## Table of ionisation energy and band gap for films with (11-20) faces

For 9 films with (11-20) faces I calculated the ionisation energy and band gap with optB86b-vdW, running the calculations in VASP. The table lists the results. The structures used here had already been relaxed with PBEsol.

| crystal | crystal structure | film | ionisation energy (eV) | band gap (eV) |
|---|---|---|---|---|
| HgCdTe2(11-20) | P3m1 | 6.9 Å | 5.4 | 1.37 |
| NaAlO2(11-20) | R-3m | 7.2 Å | 5.0 | 2.71 |
| CdPbTe2(11-20) | R-3m | 8.8 Å | 4.9 | 0.52 |
| MgZnO2(11-20) | P3m1 | 9.8 Å | 5.9 | 2.12 |
| Ge2TeS(11-20) | R3m | 8.0 Å | 4.9 | 0.74 |
| CdPbSeS(11-20) | R3m | 6.1 Å | 5.3 | 2.04 |
| CaCuP(11-20) | P6_3/mmc | 8.0 Å | 3.8 | 0.72 |
| AlTlAsP(11-20) | P3m1 | 4.1 Å | 5.6 | 1.63 |
| SiGeSn2(11-20) | R3m | 8.6 Å, H-capped | 4.7 | 0.99 |

In this table NaAlO2(11-20) reaches the largest band gap, 2.71 eV, while CdPbTe2(11-20) has the smallest band gap, 0.52 eV. Most crystals with a higher ionisation energy also come out with a larger band gap.

Against this tendency, the band gap of AlTlAsP(11-20) (1.63 eV) is smaller than that of NaAlO2(11-20) (2.71 eV), although AlTlAsP(11-20) has a higher ionisation energy (5.6 eV against 5.0 eV). The mean band gap comes to 0.88 eV over the 3 crystals that contain tellurium, and to 1.70 eV over all others.